Below are change in volume per atom and distance to the site's neighbours of 13 point defects in crystals that contain iron. All values were calculated with PET-OMat-S in UPET 0.3.1.

| crystal | crystal structure | defect | change in volume (%) | mean distance to neighbours (Å) |
|---|---|---|---|---|
| TaFe2 | P6_3/mmc | Sn-doped, cell of 36 atoms | 1.191 | 2.870 |
| Li2Fe2AsP | P4mm | 25% Mg | 1.058 | 2.781 |
| GaFe6Bi | P-6m2 | Ni-doped, cell of 24 atoms | -0.411 | 2.666 |
| Fe2Co6NiSi3 | P-3m1 | 11.1% Ge | 0.717 | 2.615 |
| Fe3Re | P6_3/mmc | 25% Cd | 3.503 | 2.607 |
| FeGe2 | I4/mcm | Ni-doped, cell of 24 atoms | -0.108 | 2.566 |
| BaAl9Fe2 | P6/mmm | Mn-doped, cell of 24 atoms | 0.780 | 2.492 |
| FeCo2Si | Heusler | Ge-doped, cell of 32 atoms | 0.832 | 2.476 |
| FeB | Cmcm | 8.33% Cr | 0.699 | 2.157 |
| ScFe2BiO6 | R3 | Ni-doped, cell of 40 atoms | -0.376 | 2.039 |
| SrFe2P4O14 | P-1 | Ge-doped, cell of 42 atoms | -1.958 | 1.915 |
| VFeN2 | P-4m2 | Mn-doped, cell of 32 atoms | -0.885 | 1.866 |
| CsFeS2 | Immm | N-doped, cell of 32 atoms | -3.517 | 1.716 |

The largest distance to the site's neighbours belongs to Sn-doped TaFe2 (2.870 Å), the smallest to N-doped CsFeS2 (1.716 Å). The change in volume per atom and the distance to the site's neighbours tend to rise together: a larger change in volume per atom mostly comes with a larger distance to the site's neighbours. Ge-doped FeCo2Si does not fit this trend. Its change in volume per atom is larger than that of Ni-doped GaFe6Bi (0.832 % against -0.411 %), yet its distance to the site's neighbours is smaller (2.476 Å against 2.666 Å).